Listed below are ionisation energy, minimum direct gap and electron affinity for 13 films with (100) faces. None of the values is measured, since all come from r2SCAN calculations in VASP 6.6.1. The crystal structures were relaxed beforehand with PBE.

\begin{tabular}{lrrrrr}
\hline
crystal & crystal structure & film & ionisation energy (eV) & minimum direct gap (eV) & electron affinity (eV) \\
\hline
ZrGeO4(100) & Cmmm & 13.2 Å & 8.11 & 1.538 & 6.577 \\
NbVO5(100) & Pmn2\_1 & 5.6 Å & 7.58 & 2.493 & 5.138 \\
AgInTe2(100) & P-42\_1m & 11.0 Å & 5.32 & 0.602 & 4.741 \\
In2Se3(100) & Imm2 & 10.4 Å & 5.92 & 1.481 & 4.471 \\
LaVO4(100) & I4\_1/amd & 11.3 Å & 7.31 & 3.438 & 4.111 \\
AlGa2SbAs2(100) & I-4m2 & 8.4 Å & 5.02 & 1.056 & 3.966 \\
ZrO2(100) & P4\_2/mnm & 7.4 Å & 7.79 & 4.104 & 3.813 \\
ZrTiO4(100) & I-4m2 & 7.8 Å & 7.11 & 3.593 & 3.789 \\
SiSn(100) & Pmm2 & 14.9 Å, H-capped & 4.59 & 0.945 & 3.649 \\
SnPbSe2(100) & P4/nmm & 8.7 Å & 4.61 & 1.092 & 3.597 \\
HfO2(100) & Pca2\_1 & 5.3 Å & 7.61 & 4.532 & 3.074 \\
BaZnPF(100) & P4/nmm & 4.2 Å & 4.21 & 1.532 & 2.679 \\
Si2CN4(100) & Aea2 & 13.8 Å & 6.84 & 4.245 & 2.613 \\
\hline
\end{tabular}

HfO2(100) shows the largest minimum direct gap in the table, with 4.532 eV. AgInTe2(100) lies at the other end, with 0.602 eV. The data show a tendency for the minimum direct gap and the ionisation energy to move together. A crystal with a larger minimum direct gap mostly has a higher ionisation energy.

Si2CN4(100) runs against this tendency when compared with ZrGeO4(100). Its minimum direct gap is larger, with 4.245 eV as opposed to 1.538 eV. Its ionisation energy, however, is lower, with 6.84 eV as opposed to 8.11 eV. ZrGeO4(100) and BaZnPF(100) have nearly the same minimum direct gap, 1.538 eV and 1.532 eV. Their ionisation energies differ clearly, at 8.11 eV and 4.21 eV. A mean minimum direct gap of 3.283 eV is found for the 6 crystals that contain oxygen. The other crystals give a mean of 1.565 eV.